This data set lists the effective hole mass and band gap of 15 crystals that contain phosphorus, all calculated with PBE+D3 in GPAW. Structural relaxation was done beforehand with PBEsol, and the values here were calculated on those structures.

| crystal | structure | hole mass (mₑ) | band gap (eV) |
|---|---|---|---|
| In3AsP2 | Cmc2_1 | 0.10 | 0.4 |
| GaIn5As2P4 | P1 | 0.11 | 0.5 |
| AlGaIn2As3P | Cm | 0.11 | 0.6 |
| Ga2In2AsP3 | Pm | 0.16 | 0.7 |
| GaIn2AsP2 | Cc | 0.15 | 0.7 |
| CaZn2P2 | P-3m1 | 0.23 | 0.8 |
| CaCd2P2 | P-3m1 | 0.19 | 1.0 |
| Ga5InAs2P4 | P1 | 0.21 | 1.0 |
| Al4Ga4AsP7 | P3m1 | 0.29 | 1.2 |
| Al3AsP2 | P3m1 | 0.31 | 1.3 |
| Al2AsP | R3m | 0.28 | 1.4 |
| AlGa2As2P | I-4m2 | 0.18 | 1.4 |
| Ga5AsP4 | Cm | 0.20 | 1.5 |
| Al4GaInP6 | Cm | 0.31 | 1.6 |
| Ca3PCl3 | Pm-3m | 0.44 | 1.8 |

As a general tendency, the band gap is larger where the effective hole mass is larger. Not every pair follows the trend. CaZn2P2, whose effective hole mass is larger than that of AlGa2As2P (0.23 mₑ versus 0.18 mₑ), has a band gap of 0.8 eV, which is smaller than the 1.4 eV found for AlGa2As2P. The largest band gap in the table belongs to Ca3PCl3, at 1.8 eV. The smallest belongs to In3AsP2, at 0.4 eV.